**Computed values of density, mean nearest-neighbour distance and minimum direct gap for crystals of space group P6_3/mmc**

The table below lists the density, mean nearest-neighbour distance and minimum direct gap of 9 crystals of space group P6_3/mmc, calculated with vdW-DF-cx in SIESTA. The column for mean atomic mass requires no calculation of the kind described above. It is determined by the formula.

| crystal | density (g/cm³) | mean nearest-neighbour distance (Å) | minimum direct gap (eV) | mean atomic mass (u) |
|---|---|---|---|---|
| BaS | 3.6 | 3.0819 | 2.9 | 84.7 |
| MgI2 | 3.7 | 2.8601 | 1.5 | 92.7 |
| MgBr2 | 3.2 | 2.6135 | 2.5 | 61.4 |
| MgCl2 | 2.0 | 2.4461 | 3.8 | 31.7 |
| WS2 | 7.8 | 2.4169 | 1.9 | 82.7 |
| GaAgO2 | 7.1 | 2.0365 | 1.7 | 52.4 |
| MgF2 | 2.5 | 1.9540 | 5.6 | 20.8 |
| InCuO2 | 6.2 | 1.9327 | 0.6 | 52.6 |
| BN | 2.4 | 1.4585 | 3.2 | 12.4 |

Crystals with a larger minimum direct gap tend to have a lower density. Comparing WS2 with MgI2 gives a counterexample. The minimum direct gap is larger for WS2 (1.9 eV against 1.5 eV), while the density is higher (7.8 g/cm³ against 3.7 g/cm³). Of the crystals in the table, MgF2 has the largest minimum direct gap (5.6 eV) and InCuO2 the smallest (0.6 eV). Averaged over the 4 crystals that contain magnesium, the minimum direct gap is 3.3 eV. For the others the average is 2.1 eV.